**Values of densities for crystals that contain phosphorus**

This table gives calculated densities for 9 crystals that contain phosphorus. The calculations used PBE+D3(BJ) and were run in the unnamed plane-wave code. Unlike the other columns, the mean atomic mass is derived from the formula rather than from the calculations.

```
crystal     structure  density (g/cm³)  mean atomic mass (u)
Sb2PI            P3m1              6.1                   100
ZrPI             P3m1              5.2                    83
Zn6P3BrCl2       P31m              3.9                    53
SiGeP2           P3m1              3.0                    41
AlP              R-3m              2.3                    29
AlBP2           P-6m2              2.1                    25
AlP3N4           Imm2              2.9                    22
BP               R-3m              3.0                    21
AsP3H16F4          Cm              0.8                    11
```

Values of the density extend from 6.1 g/cm³ in the case of Sb2PI to 0.8 g/cm³ in the case of AsP3H16F4. As a rule, though with some exceptions, the density is higher for crystals whose mean atomic mass is higher. Against this tendency, the density of AlP is lower than that of BP, 2.3 g/cm³ as opposed to 3.0 g/cm³, even though AlP has the higher mean atomic mass of the two (29 u as opposed to 21 u). Although its atoms are heavier, AlP is the less dense of the two, because they take up more room: 20.811 Å³ per atom against 11.495 Å³ for BP.